## Calculated Fermi velocity and density of states near the Fermi level of crystals of four elements

This table gives calculated Fermi velocity and density of states near the Fermi level for 16 crystals of four elements. The method is PBEsol, and the program is FLEUR. Before these calculations, all structures were relaxed with a different method, PBE. Unlike the other columns, the mean atomic mass comes from the chemical formula, not from the calculations.

| crystal | mean Fermi velocity (×10⁵ m/s) | mean atomic mass (u) | DOS within 0.2 eV of the Fermi level (states/eV per atom) |
|---|---|---|---|
| PdPtBiSb (P3m1) | 7.0 | 158.06 | 0.554 |
| MnCoPtRu (P4mm) | 2.6 | 102.51 | 1.124 |
| TiTaCuRu (P4mm) | 2.7 | 98.36 | 0.591 |
| MnGaNiPt (F-43m) | 4.8 | 94.61 | 0.628 |
| HfNbSiGe (Pmmm) | 5.3 | 93.03 | 0.567 |
| TaAlNiRu (P4mm) | 3.0 | 91.92 | 0.905 |
| AlCoCuPt (P4mm) | 2.6 | 86.14 | 0.837 |
| InNiCuPd (F-43m) | 5.9 | 85.87 | 0.545 |
| HfTiSiGe (Pmmm) | 3.8 | 81.77 | 0.539 |
| TaNbSiC (P4/mmm) | 6.0 | 78.49 | 0.515 |
| RuWCN (Pmm2) | 3.2 | 77.73 | 0.726 |
| AlCdNiCu (F-43m) | 8.3 | 65.41 | 0.396 |
| HfTiBN (R3m) | 4.2 | 62.79 | 0.220 |
| TaAlSiC (R3m) | 6.3 | 62.01 | 0.269 |
| MnCoNiGe (F-43m) | 2.9 | 61.30 | 0.940 |
| TiNbSiGe (Pmmm) | 4.6 | 60.37 | 0.609 |

Of all entries, MnCoPtRu shows the highest density of states near the Fermi level and HfTiBN the lowest density of states near the Fermi level. In general, the Fermi velocity is lower where the density of states near the Fermi level is higher, though not in every case. The tendency does not hold for PdPtBiSb and HfTiBN. The density of states near the Fermi level of PdPtBiSb is higher (0.554 states/eV per atom against 0.220 states/eV per atom), but its Fermi velocity is higher (7.0 ×10⁵ m/s against 4.2 ×10⁵ m/s).